## Effective electron mass and volume per atom for crystals that contain cadmium

Calculated effective electron mass and volume per atom of 16 crystals that contain cadmium are given below. Method: r2SCAN. Program: unnamed code.

| crystal | electron mass (mₑ) | volume per atom (Å³) |
|---|---|---|
| Zn3CdO4 (R3m) | 0.128 | 12.788 |
| HfCd2SnO6 (R3) | 0.288 | 12.565 |
| Cd2BrCl3 (P-6m2) | 0.276 | 30.726 |
| Mg4Zn2CdO7 (C2/m) | 0.293 | 10.043 |
| ZrCdN2 (P3m1) | 0.276 | 13.896 |
| TiCdN2 (P3m1) | 0.299 | 12.085 |
| CdSn5S6 (C2/m) | 0.205 | 24.221 |
| InCd2AgSe4 (I-42m) | 0.079 | 28.466 |
| AlCd2AgTe4 (Amm2) | 0.111 | 33.031 |
| CdAg2SiSe4 (I-42m) | 0.119 | 25.718 |
| Mg2Zn3CdO6 (Cm) | 0.250 | 12.475 |
| CdPbSe2 (R-3m) | 0.191 | 26.036 |
| MnCd3Te4 (P-43m) | 0.094 | 34.328 |
| Zn2Cd2HgS5 (R3m) | 0.144 | 23.089 |
| HfCd2O4 (Pbam) | 0.266 | 12.928 |
| V2MnCdO7 (C2) | 1.960 | 13.218 |

Volume per atom: maximum 34.328 Å³ (MnCd3Te4), minimum 10.043 Å³ (Mg4Zn2CdO7). As a tendency, volume per atom is smaller in crystals whose effective electron mass is larger. Cd2BrCl3 and Zn3CdO4 depart from this. The effective electron mass of Cd2BrCl3 is larger (0.276 mₑ against 0.128 mₑ), but its volume per atom is larger (30.726 Å³ against 12.788 Å³). The same departure occurs for V2MnCdO7 relative to Mg2Zn3CdO6: with effective electron mass at 1.960 mₑ against 0.250 mₑ, the volume per atom of V2MnCdO7 is larger, at 13.218 Å³ against 12.475 Å³. The 6 crystals that contain oxygen have a mean volume per atom of 12.336 Å³, the others one of 25.160 Å³.